**Calculated work function and density of states near the Fermi level for films that contain silicon**

We calculated the work function and density of states near the Fermi level of 9 films that contain silicon with WC, using GPAW, and list them in the table. All structures had been relaxed with r2SCAN before the properties were calculated with a different method.

| crystal | crystal structure | film | work function (eV) | DOS within 0.2 eV of the Fermi level (states/eV per atom) |
|---|---|---|---|---|
| Ti2SiGe(010) | C2/m | 9.1 Å | 4.1 | 0.902 |
| TiSi(010) | Cmmm | 4.1 Å | 3.7 | 0.576 |
| FeSi2(110) | fluorite | 3.8 Å | 4.7 | 0.504 |
| CaSi2(11-20) | R-3m | 9.5 Å | 3.7 | 0.478 |
| SrAlSi(11-20) | P-6m2 | 8.5 Å | 3.7 | 0.477 |
| WMoSi3Ge(010) | Amm2 | 9.1 Å | 4.4 | 0.467 |
| PdPtSi2(010) | Pmc2_1 | 18.0 Å | 4.8 | 0.434 |
| W2MoSi6(100) | C2/m | 15.6 Å | 4.5 | 0.315 |
| BaMgSi(100) | P4/nmm | 9.2 Å | 2.5 | 0.250 |

The work function does not follow the density of states near the Fermi level in any clear way here. Among these crystals, BaMgSi(100) has the smallest work function, 2.5 eV, and PdPtSi2(010) the largest, 4.8 eV.